**Densities of states near the Fermi level for a set of crystals of space group F-43m**

The densities of states near the Fermi level were calculated for 6 crystals of space group F-43m. The method is MS2. The program is GPAW. The structures come from an earlier relaxation with PBEsol. Note on the mean atomic mass: it is taken from the formula. It was not calculated.

| crystal | DOS within 0.2 eV of the Fermi level (states/eV per atom) | mean atomic mass (u) |
|---|---|---|
| SrScIr4 | 0.864 | 150.2 |
| Zn4GaRe | 0.618 | 86.2 |
| Fe2NiSi | 0.520 | 49.6 |
| Li2AgGe | 0.262 | 48.6 |
| Li2CuGe | 0.252 | 37.5 |
| Li2AuGe | 0.251 | 70.9 |

The largest value of the density of states near the Fermi level is 0.864 states/eV per atom, for SrScIr4. The smallest is 0.251 states/eV per atom, for Li2AuGe. Crystals with a higher density of states near the Fermi level mostly have a higher mean atomic mass. Li2AgGe is an exception. Its density of states near the Fermi level is higher than that of Li2AuGe (0.262 states/eV per atom against 0.251 states/eV per atom). But its mean atomic mass is lower: 48.6 u against 70.9 u. The 3 crystals that contain germanium have a mean density of states near the Fermi level of 0.255 states/eV per atom. The others have a mean of 0.667 states/eV per atom. Consider Li2CuGe 0.252 states/eV per atom, Li2AgGe 0.262 states/eV per atom, Li2AuGe 0.251 states/eV per atom. One element goes down a group from each crystal to the next. The density of states near the Fermi level does not change in one direction.